Using GPAW 26.7.0, the densities of states near the Fermi level of 10 crystals of space group R-3m were calculated with SCAN. The results are tabulated below. Structural relaxation had been carried out separately, with PBEsol, prior to these calculations. The mean atomic mass is not a calculated result. It follows directly from the chemical formula.

| crystal | mean atomic mass (u) | DOS within 0.2 eV of the Fermi level (states/eV per atom) |
|---|---|---|
| AuPd | 151.7 | 0.60 |
| LuY | 131.9 | 1.40 |
| TaMo4 | 113.0 | 0.45 |
| GaInTe2 | 109.9 | 0.40 |
| PbC | 109.6 | 0.33 |
| ZnGeTe2 | 98.3 | 0.29 |
| ZnGeSe2 | 74.0 | 0.12 |
| ZrC | 51.6 | 0.54 |
| Li3In2 | 50.1 | 0.20 |
| Li3Ga2 | 32.1 | 0.18 |

The density of states near the Fermi level is highest for LuY and lowest for ZnGeSe2, with values of 1.40 states/eV per atom and 0.12 states/eV per atom respectively. In general, the mean atomic mass is higher where the density of states near the Fermi level is higher. Not all crystals follow this pattern. For ZrC, the density of states near the Fermi level is 0.54 states/eV per atom and thus higher than the 0.33 states/eV per atom of PbC, while the mean atomic mass of ZrC (51.6 u) is lower than that of PbC (109.6 u).